### Table of maximum atomic spin moment, distance to the site's neighbours and substitution energy for point defects in crystals that contain niobium

The following 9 point defects in crystals that contain niobium were calculated with PBE in the unnamed plane-wave code, and the table gives their maximum atomic spin moment, distance to the site's neighbours and substitution energy.

```
crystal    crystal structure                      defect  max. spin moment of an atom (μB)  mean distance to neighbours (Å)  substitution energy (eV)
LaNbO4                I4_1/a  Sn-doped, cell of 24 atoms                               0.1                             1.99                      6.59
TaNbO5                P2_1/m   P-doped, cell of 28 atoms                               0.4                             2.37                      6.20
Lu2TaNbO8                 P2  Br-doped, cell of 24 atoms                               0.4                             2.61                      5.84
Na2TaNbO6                 R3   N-doped, cell of 30 atoms                               0.5                             2.03                      5.16
Ca2NbBiO6               Amm2   W-doped, cell of 40 atoms                               0.2                             1.83                      2.95
TiNbSiGe                  Cm  Mn-doped, cell of 32 atoms                               2.8                             2.82                      1.21
HfNbAl6                 C2/m  Fe-doped, cell of 24 atoms                               2.4                             2.82                      1.00
TiNbCo4                F-43m  Ru-doped, cell of 24 atoms                               0.5                             2.43                      0.19
Ba2NbRuO6              Fm-3m   Y-doped, cell of 40 atoms                               0.5                             2.80                     −0.09
```

The maximum atomic spin moment ranges from 0.1 μB for Sn-doped LaNbO4 to 2.8 μB for Mn-doped TiNbSiGe. There is a tendency for the maximum atomic spin moment to be larger in crystals whose distance to the site's neighbours is larger, with some exceptions. The tendency does not hold for Br-doped Lu2TaNbO8 compared with N-doped Na2TaNbO6. With a larger distance to the site's neighbours (2.61 Å, against 2.03 Å for N-doped Na2TaNbO6), Br-doped Lu2TaNbO8 has a smaller maximum atomic spin moment, 0.4 μB against 0.5 μB. Averaged over the 6 crystals that contain oxygen, the maximum atomic spin moment is 0.4 μB, against 1.9 μB for the remaining crystals.